## Product of resistivity and mean free path, c-axis phonon-limited resistivity at 300 K and c-axis Drude plasma energy of selected crystals that contain nickel

The product of resistivity and mean free path, c-axis phonon-limited resistivity at 300 K and c-axis Drude plasma energy of 7 crystals that contain nickel were calculated with r2SCAN, using the unnamed plane-wave code, and are collected in the table. The mean atomic mass needs no calculation beyond the formula itself.

```
crystal           resistivity × mean free path (×10⁻¹⁶ Ω m²)  c-axis phonon-limited resistivity at 300 K (μΩ cm)  c-axis Drude plasma energy (eV)  mean atomic mass (u)
NiIr (R-3m)                                            4.309                                                 9.3                            7.649                   125
AlNi (CsCl type)                                       7.286                                                 5.5                            7.214                    43
Ni3Sn (I4/mmm)                                         9.347                                                 4.8                            6.429                    74
NiRu5 (P-6m2)                                          5.500                                                13.9                            6.153                    94
In3NiPd (P3m1)                                        15.075                                                11.0                            4.500                   102
ZnNiCu2 (P4/mmm)                                      11.382                                                 7.3                            4.473                    63
NiTeSe (P3m1)                                         16.878                                                26.0                            4.253                    88
```

At 7.649 eV, the c-axis Drude plasma energy of NiIr is the highest in the table. That of NiTeSe, 4.253 eV, is the lowest. The product of resistivity and mean free path tends to fall as the c-axis Drude plasma energy rises. Compare AlNi with NiRu5: the c-axis Drude plasma energy is 7.214 eV and 6.153 eV respectively, so AlNi has the higher c-axis Drude plasma energy, yet its product of resistivity and mean free path is larger (7.286 ×10⁻¹⁶ Ω m² against 5.500 ×10⁻¹⁶ Ω m²).